A table of volume per atom and minimum direct gap for crystals of space group Cmmm that contain fluorine

This table covers 7 crystals of space group Cmmm that contain fluorine. For each, it gives the volume per atom and minimum direct gap, calculated with PBE+D3(BJ) in VASP.

<table>
<tr><th>crystal</th><th>volume per atom (Å³)</th><th>minimum direct gap (eV)</th></tr>
<tr><td>TaSbF8</td><td>14.7</td><td>2.475</td></tr>
<tr><td>HfBr2F2</td><td>28.2</td><td>2.515</td></tr>
<tr><td>TaAsF8</td><td>15.2</td><td>2.788</td></tr>
<tr><td>CaCdH2F2</td><td>14.0</td><td>3.603</td></tr>
<tr><td>TaPF8</td><td>15.6</td><td>2.583</td></tr>
<tr><td>TiSnF8</td><td>13.2</td><td>3.629</td></tr>
<tr><td>TaBiF8</td><td>13.9</td><td>3.097</td></tr>
</table>

Crystals with a larger minimum direct gap tend to have a smaller volume per atom. Compare TaPF8 with TaSbF8. The minimum direct gap of TaPF8 is larger, at 2.583 eV against 2.475 eV. But its volume per atom is larger, at 15.6 Å³ against 14.7 Å³. In the series TaPF8 2.583 eV, TaAsF8 2.788 eV, TaSbF8 2.475 eV, TaBiF8 3.097 eV, one element moves down its group. The minimum direct gap does not change in one direction.